## Mean nearest-neighbour distance, density and formation energy across crystals that contain aluminium

We calculated the mean nearest-neighbour distance, density and formation energy of 9 crystals that contain aluminium. The method was PBE, and the runs were done in CP2K 2026.2. The mean atomic mass is given by the composition. The calculations do not produce it.

```
crystal     structure  mean nearest-neighbour distance (Å)  density (g/cm³)  mean atomic mass (u)  formation energy (eV/atom)
Al4Pt            Ccce                               2.5576             5.62                    61                       -0.39
TaAlB4           Pmmm                               1.9581             7.89                    42                       -0.33
AlIn5N6            R3                               2.0674             6.24                    57                       -0.15
Mo2AlC       P6_3/mmc                               2.2854             7.18                    58                       -0.20
BaSrAl2As2         Pm                               2.8165             4.16                    71                       -0.64
TiAl2            Cmmm                               2.7317             3.53                    34                       -0.44
GaAlSb2         F-43m                               2.7022             4.64                    85                       -0.18
LuAlGa2O6          Cm                               1.8924             5.97                    44                       -2.46
NaAlGe         P4/nmm                               2.8159             3.07                    41                       -0.19
```

Now compare the mean nearest-neighbour distance with the density. Crystals whose mean nearest-neighbour distance is larger mostly have a lower density. This is a tendency, not a strict rule. Compare Mo2AlC with LuAlGa2O6. The mean nearest-neighbour distance is 2.2854 Å for Mo2AlC and 1.8924 Å for LuAlGa2O6. The density is 7.18 g/cm³ for Mo2AlC and 5.97 g/cm³ for LuAlGa2O6. So here the trend breaks, since the density of Mo2AlC is higher.